The table lists the elastic constant C11, transverse speed of sound and maximum zone-centre phonon frequency without LO shift of 10 crystals that contain nitrogen. The values were calculated with PET-OMAD-S in UPET.

```
crystal,C11 (GPa),transverse speed of sound (km/s),"max. phonon at Γ, no LO shift (cm⁻¹)"
LiCdN (half-Heusler),193.6,2.261,334.02
CaMg2BiN (P4/mmm),127.6,3.148,383.71
VN (rock salt),627.3,4.898,403.44
ZrVN (P4/nmm),360.1,4.212,516.09
Al2InSbN2 (I-4m2),133.3,2.431,582.79
GaIn3N4 (P-4m2),234.5,2.913,600.41
Ga3In2N5 (R3m),261.1,3.310,686.82
GaAlN2 (I-42d),271.7,4.746,703.75
AlGa2N3 (I-4m2),354.3,4.463,724.38
ScAl2In3N6 (P3m1),233.4,3.317,754.74
```

The elastic constant C11 and the transverse speed of sound tend to rise together. A higher elastic constant C11 usually goes with a higher transverse speed of sound. LiCdN goes against this tendency when set beside CaMg2BiN. Its elastic constant C11 is higher (193.6 GPa against 127.6 GPa). Its transverse speed of sound is lower (2.261 km/s against 3.148 km/s). ZrVN and GaAlN2 likewise depart from the pattern. Although ZrVN has a higher elastic constant C11 (360.1 GPa versus 271.7 GPa), its transverse speed of sound is lower (4.212 km/s versus 4.746 km/s). The transverse speed of sound ranges from 2.261 km/s for LiCdN to 4.898 km/s for VN. The calculations say nothing about whether every crystal here can be made. Some have so far been described only on paper.